I ran 11 crystals of two elements through CP2K at the PBEsol level. The table gives their minimum direct gaps. I didn't relax the structures with the method used here. They had been relaxed with r2SCAN beforehand. The mean atomic mass is not a result of the runs. It comes from the formula.

| crystal | structure | mean atomic mass (u) | minimum direct gap (eV) |
|---|---|---|---|
| RuS2 | Pa-3 | 55.06 | 0.81 |
| CaF2 | Pnma | 26.02 | 7.57 |
| La2O3 | Pbcn | 65.16 | 3.83 |
| ZnTe | P6_3mc | 96.49 | 1.05 |
| HfO2 | P4_2/nmc | 70.16 | 4.84 |
| ZnO | P6_3mc | 40.69 | 0.55 |
| SiC | R3m | 20.05 | 3.15 |
| HfO2 | I4_1/amd | 70.16 | 4.75 |
| HfO2 | rutile | 70.16 | 3.89 |
| Al2O3 | Pbcn | 20.39 | 5.53 |
| ZnSe | P6_3mc | 72.18 | 1.09 |

In this set, minimum direct gap and mean atomic mass look unrelated. For minimum direct gap, CaF2 is at the top with 7.57 eV. ZnO is at the bottom with 0.55 eV. Group the crystals by whether they contain zinc. The 3 that do have a mean minimum direct gap of 0.90 eV. The others come to 4.30 eV.